Crystals of space group C2/c, calculated minimum direct gaps

For 6 crystals of space group C2/c, the minimum direct gaps were calculated with HSE06 in VASP. The values are given below. Relaxation of the structures had been done with PBEsol in advance. Values of mean atomic mass follow directly from the chemical formula.

| crystal | mean atomic mass (u) | minimum direct gap (eV) |
|---|---|---|
| Cd2As3I | 96 | 1.8 |
| SbO2 | 51 | 3.5 |
| AsO2 | 36 | 3.5 |
| Li2TiO3 | 18 | 4.1 |
| MgC2 | 16 | 4.8 |
| NaVO3 | 24 | 4.8 |

Crystals with a larger minimum direct gap mostly have a lower mean atomic mass. NaVO3 and Li2TiO3 run against this. NaVO3 has the larger minimum direct gap (4.8 eV against 4.1 eV), but its mean atomic mass, 24 u, is higher than the 18 u of Li2TiO3.